The table covers 16 crystals of three elements. Its columns give the mean nearest-neighbour distance and density, as calculated with PET-MAD-S 1.6 in UPET. The mean atomic mass was not computed in the calculations. It is derived from the formula.

```
crystal           mean nearest-neighbour distance (Å)  density (g/cm³)  mean atomic mass (u)
Pt2SiGe (Pmc2_1)                                 2.45             12.9                   123
ZrCuHg2 (F-43m)                                  2.90             12.4                   139
CrNi2Mo (P4/mmm)                                 2.50              9.3                    66
RuWO4 (Cmmm)                                     1.96              8.9                    58
Zr3HfC4 (Cmmm)                                   2.35              8.0                    63
TaAlO4 (P2/c)                                    1.90              7.5                    45
Rb3KBi8 (P-4m2)                                  3.50              7.4                   164
ZrZnP (P-62m)                                    2.56              6.5                    63
Zr3HfSi8 (Imm2)                                  2.56              5.7                    56
Ag3SnP7 (P2_1/m)                                 2.32              4.9                    60
Cd6SeS5 (Cm)                                     2.55              4.9                    76
Si5Sn2C3 (Imm2)                                  2.09              4.2                    41
Cs2PdCl6 (Fm-3m)                                 2.63              3.5                    65
BSi2N (Pmm2)                                     1.79              3.1                    20
Mg3GaC (Pm-3m)                                   2.37              3.1                    31
Sc3GaP4 (Cm)                                     2.47              2.8                    41
```

- Crystals with a higher mean atomic mass mostly have a higher density as well.
- Compare Cd6SeS5 and RuWO4. The mean atomic mass is 76 u for Cd6SeS5 and 58 u for RuWO4. The density is 4.9 g/cm³ for Cd6SeS5 and 8.9 g/cm³ for RuWO4. So Cd6SeS5 has the higher mean atomic mass but the lower density.
- Although its atoms are heavier, Cd6SeS5 is less dense than RuWO4. Its atoms take up more room, 25.9 Å³ per atom against 10.9 Å³. Since density is mean atomic mass over volume per atom, this explains the difference.
- The comparison of Cs2PdCl6 with TaAlO4 also runs against the tendency. The mean atomic mass of Cs2PdCl6 is 65 u, and that of TaAlO4 is 45 u. The density of Cs2PdCl6, however, is lower, at 3.5 g/cm³ compared with 7.5 g/cm³.
- In Cs2PdCl6, the atoms are heavier than in TaAlO4. Even so, Cs2PdCl6 is less dense. Each of its atoms takes up 30.5 Å³, while each atom of TaAlO4 takes up 10.1 Å³. As density is mass per volume, the larger volume accounts for the difference.
- The lowest density is found for Sc3GaP4, with 2.8 g/cm³. The highest is found for Pt2SiGe, with 12.9 g/cm³.